## Computed bulk modulus, transverse speed of sound and Poisson's ratio in crystals of three elements

The table below lists the bulk modulus, transverse speed of sound and Poisson's ratio of 11 crystals of three elements, which I calculated with PBEsol in VASP.

| crystal | structure | bulk modulus (GPa) | transverse speed of sound (km/s) | Poisson's ratio |
|---|---|---|---|---|
| AuAsS | Pnma | 69.4 | 1.20 | 0.425 |
| ScAlN2 | R3m | 166.1 | 4.09 | 0.348 |
| NiPdSn2 | P-3m1 | 125.5 | 2.17 | 0.346 |
| GaCu6Sb | Pmm2 | 133.9 | 2.28 | 0.343 |
| MnFeRh2 | Heusler | 200.0 | 3.10 | 0.295 |
| GaAlSb2 | I-42d | 52.8 | 2.48 | 0.262 |
| HfNbN2 | P-6m2 | 310.1 | 3.94 | 0.260 |
| TiMoP2 | Imm2 | 192.4 | 4.32 | 0.258 |
| ScB2C2 | P4/mbm | 195.0 | 5.91 | 0.248 |
| FeTeS | Pmn2_1 | 132.1 | 3.65 | 0.208 |
| GaSb3P4 | Cm | 39.3 | 2.29 | 0.206 |

If we sort the table by bulk modulus, GaSb3P4 comes at one end with 39.3 GPa and HfNbN2 at the other with 310.1 GPa. Broadly, I see bulk modulus and transverse speed of sound rising and falling together here, in the sense that a higher bulk modulus tends to come with a higher transverse speed of sound.

I would point to MnFeRh2 and ScAlN2 as a case that goes against this. Although MnFeRh2 has the higher bulk modulus (200.0 GPa, compared with 166.1 GPa), its transverse speed of sound (3.10 km/s) is lower than that of ScAlN2 (4.09 km/s). Of the crystals in the table, 3 contain gallium. Their mean bulk modulus is 75.3 GPa, against 173.8 GPa for the remaining ones.